## Calculated effective hole mass, density, effective electron mass and band gap of crystals of space group C2/m that contain oxygen

The values in the table are not measured but calculated: effective hole mass, density, effective electron mass and band gap for 16 crystals of space group C2/m that contain oxygen, obtained with PBEsol in VASP.

```
crystal     hole mass (mₑ)  density (g/cm³)  electron mass (mₑ)  band gap (eV)
TaInN2O              0.382            9.317                0.44          0.602
LaAlAu2O4            0.496            8.797                0.31          1.228
LiCo2AuO4            0.651            7.810                0.61          0.380
ScTaPb2O6            0.704            9.243                0.30          2.248
ZnSn2O3              0.742            6.064                0.43          1.305
InBiO3               0.900            8.341                0.29          1.591
Si6GeSnO16           1.270            4.982                0.41          3.487
Al4CdSnO8            1.352            4.990                0.83          0.550
Al3Cu2AgO6           1.418            5.558                0.62          1.728
Hf2SiGeO8            1.690            7.718                0.40          1.585
Zr2SiGeO8            1.736            5.316                0.43          1.280
Ti2SiGeO8            1.765            4.720                0.66          1.127
Ca3V2O8              2.188            3.482                1.91          3.389
YCO                  2.293            4.676                0.78          2.870
Zr3SiO8              2.584            5.223                0.71          2.360
Ga4SnO8              2.873            5.763                0.25          2.107
```

Crystals with a higher density mostly have a smaller effective hole mass. Check Ga4SnO8 and Si6GeSnO16 for yourself. Ga4SnO8 has the higher density (5.763 g/cm³, against 4.982 g/cm³ for Si6GeSnO16), yet its effective hole mass (2.873 mₑ) is larger than that of Si6GeSnO16 (1.270 mₑ).

The effective hole mass ranges from 0.382 mₑ for TaInN2O up to 2.873 mₑ for Ga4SnO8. Look at LiCo2AuO4 (density 7.810 g/cm³, effective hole mass 0.651 mₑ) and Hf2SiGeO8 (density 7.718 g/cm³, effective hole mass 1.690 mₑ): close in the one, clearly apart in the other. Going down the group, the effective hole mass falls at each step: Ti2SiGeO8 1.765 mₑ, Zr2SiGeO8 1.736 mₑ, Hf2SiGeO8 1.690 mₑ.